The table lists the mean nearest-neighbour distance, transverse speed of sound and elastic constant C12 of 11 crystals of space group P3m1, calculated with PET-MAD-S 1.6 in UPET. Not all of these crystals need be makeable, and calculations of this kind cannot tell. Some exist only on paper.

| crystal | mean nearest-neighbour distance (Å) | transverse speed of sound (km/s) | C12 (GPa) |
|---|---|---|---|
| LiInSe2 | 2.5266 | 1.734 | 28.80 |
| CdSnPbSe3 | 2.9480 | 1.726 | 42.37 |
| Al2InAsP2 | 2.4250 | 3.161 | 44.87 |
| AlGaIn4P6 | 2.4573 | 2.857 | 50.86 |
| AlB5As2P4 | 1.9688 | 5.344 | 54.78 |
| Al2CuRh | 2.4898 | 2.994 | 74.65 |
| CuAuPdSn2 | 2.6882 | 1.336 | 89.33 |
| Sc3Al2InN6 | 2.0019 | 3.868 | 115.33 |
| WMoSiC | 2.2896 | 3.650 | 135.12 |
| Nb2Mo2CN3 | 2.1776 | 4.644 | 157.23 |
| VW2CN2 | 2.1407 | 3.748 | 180.58 |

In most cases, the crystals with the larger mean nearest-neighbour distance have the lower transverse speed of sound. One exception is CdSnPbSe3. Its mean nearest-neighbour distance is larger than that of CuAuPdSn2, 2.9480 Å against 2.6882 Å, but its transverse speed of sound is higher, 1.726 km/s against 1.336 km/s. The 3 crystals that contain nitrogen have a mean transverse speed of sound of 4.087 km/s, the others one of 2.850 km/s. At 5.344 km/s, the transverse speed of sound of AlB5As2P4 is the highest in the table. At 1.336 km/s, that of CuAuPdSn2 is the lowest.